Results for crystals of space group P4/nmm: bulk modulus, Young's modulus and volume per atom

For 13 crystals of space group P4/nmm, the bulk modulus, Young's modulus and volume per atom were calculated with MACE-MPA-0 using MACE and are given below.

```
crystal     bulk modulus (GPa)  Young's modulus (GPa)  volume per atom (Å³)
LaAgBiSb                 60.39                  75.77                  27.9
NaLaSO                   60.32                  77.61                  20.0
KLaHfO4                  77.59                 100.45                  16.2
EuPdRuAs2               106.01                 107.26                  19.3
VAu                     146.63                 116.46                  15.5
Zn3SiO5                 147.49                 139.33                  11.0
CrWN                    235.93                 198.99                  10.9
BaSrTiRuO6              164.24                 201.33                  12.9
WO3                     173.59                 240.31                  14.5
LaTiAlPbO6              184.03                 255.72                  11.9
CoRh                    233.32                 298.09                  12.8
YScN2                   177.78                 325.76                  13.3
WMoSi4                  276.70                 461.82                  13.5
```

Crystals with a higher bulk modulus tend to have a smaller volume per atom. WMoSi4 departs from this trend: its bulk modulus of 276.70 GPa exceeds the 147.49 GPa of Zn3SiO5, yet its volume per atom of 13.5 Å³ is larger than the 11.0 Å³ of Zn3SiO5. The mean volume per atom is 19.0 Å³ among the 4 crystals that contain lanthanum and 13.7 Å³ among the others. LaAgBiSb and NaLaSO have nearly the same bulk modulus (60.39 GPa and 60.32 GPa) but clearly different volumes per atom (27.9 Å³ and 20.0 Å³). LaAgBiSb has the largest volume per atom in the table at 27.9 Å³, while CrWN has the smallest at 10.9 Å³.